Table of maximum gap near the Fermi level and maximum shift of a host atom for point defects in crystals that contain sodium

We calculated the maximum gap near the Fermi level and maximum shift of a host atom of 7 point defects in crystals that contain sodium with r2SCAN, using VASP 6.6.1, and list them in the following table.

| crystal | crystal structure | defect | max. gap near the Fermi level (eV) | max. shift of a host atom (Å) |
|---|---|---|---|---|
| NaSnSb | P6_3mc | Sn-on-Na antisite, cell of 24 atoms | 0.3 | 0.3 |
| NaCdSb | Pnma | Cd vacancy, cell of 23 atoms | 0.5 | 0.3 |
| NaCuSe | P4/nmm | Cu vacancy, cell of 23 atoms | 0.9 | 0.2 |
| NaS | P6_3/mmc | S-on-Na antisite (site 2 of 2), cell of 32 atoms | 1.1 | 0.4 |
| NaH2N | Fddd | N interstitial, cell of 33 atoms | 1.9 | 0.9 |
| NaHO | P2_1/m | O vacancy, cell of 23 atoms | 4.1 | 0.8 |
| KNaCl2 | P4/mmm | K interstitial, cell of 33 atoms | 5.5 | 1.0 |

Across the table, a larger maximum gap near the Fermi level and a larger maximum shift of a host atom generally occur together. Exceptions exist. One is the Cu vacancy in NaCuSe, whose maximum gap near the Fermi level of 0.9 eV is larger than the 0.3 eV of the Sn-on-Na antisite in NaSnSb, while its maximum shift of a host atom of 0.2 Å is smaller than the 0.3 Å of the Sn-on-Na antisite in NaSnSb. Values of maximum shift of a host atom range from 0.2 Å for the Cu vacancy in NaCuSe to 1.0 Å for the K interstitial in KNaCl2.